Computed band gap and ionisation energy: films with (010) faces

We calculated the band gap and ionisation energy for 10 films with (010) faces and collected the results in the table below. The method was HSE06@PBE, and the program was GPAW 26.7.0. All structures had been relaxed with r2SCAN before we ran the calculations described here.

| crystal | crystal structure | film | band gap (eV) | ionisation energy (eV) |
|---|---|---|---|---|
| AlIn2Sb2As(010) | Imm2 | 6.6 Å | 0.8 | 5.06 |
| AlGa3As2P2(010) | Cm | 5.9 Å | 1.0 | 5.72 |
| AlIn2Sb3(010) | Imm2 | 13.6 Å | 1.3 | 4.85 |
| ZnSiAsP(010) | Cc | 11.6 Å | 1.4 | 5.78 |
| Sr3P4(010) | Fdd2 | 12.9 Å | 1.6 | 3.60 |
| InAgS2(010) | Pna2_1 | 16.3 Å | 1.9 | 6.55 |
| Al2In2BP5(010) | Cm | 7.7 Å | 2.0 | 5.86 |
| Li3AlGa2Se3S3(010) | Cm | 5.5 Å | 2.6 | 5.68 |
| Si2N2O(010) | Cmc2_1 | 8.3 Å | 4.5 | 7.45 |
| KClO3(010) | P2_1/m | 11.2 Å | 6.9 | 7.80 |

Of all the crystals, KClO3(010) had the highest ionisation energy (7.80 eV), while Sr3P4(010) had the lowest (3.60 eV). When we sorted the crystals by band gap, the ionisation energy mostly rose along with it: where the band gap was larger, the ionisation energy was usually higher too. The trend did not hold for every pair. Sr3P4(010) had the larger band gap (1.6 eV against 1.0 eV), yet its ionisation energy (3.60 eV) was lower than that of AlGa3As2P2(010) (5.72 eV).